Take 7 crystals of space group Pm-3n. Their formation energy, density of states near the Fermi level, volume per atom and net spin moment per atom were worked out with PBEsol in Quantum ESPRESSO 7.5, and that is what the table shows.

| crystal | formation energy (eV/atom) | DOS within 0.2 eV of the Fermi level (states/eV per atom) | volume per atom (Å³) | net moment per atom (μB) |
|---|---|---|---|---|
| Mn3As | -0.01 | 1.509 | 11.29 | 0.86 |
| Co3As | 0.10 | 1.489 | 11.30 | 1.06 |
| VPb3 | 0.48 | 0.823 | 25.92 | 0.82 |
| Fe3Si | -0.31 | 0.761 | 11.01 | 1.58 |
| Fe3As | -0.07 | 0.658 | 11.74 | 1.74 |
| VSi3 | -0.06 | 0.561 | 13.13 | 0.31 |
| VGe3 | 0.14 | 0.533 | 15.76 | 0.40 |

Of all the crystals here, the volume per atom is largest for VPb3 (25.92 Å³) and smallest for Fe3Si (11.01 Å³). There is a tendency here: where the volume per atom is larger, the formation energy is usually higher too.

The tendency does not hold for every pair. Fe3As has the larger volume per atom (11.74 Å³ against 11.29 Å³ for Mn3As), yet its formation energy of -0.07 eV/atom is lower than that of Mn3As, at -0.01 eV/atom. Comparing VSi3 with Co3As gives another case that breaks the pattern, since VSi3 has the larger volume per atom, 13.13 Å³ compared with 11.30 Å³, and yet its formation energy of -0.06 eV/atom is lower than the 0.10 eV/atom of Co3As. Averaged over the 3 crystals that contain vanadium, the volume per atom is 18.27 Å³. For the remaining ones it is 11.34 Å³.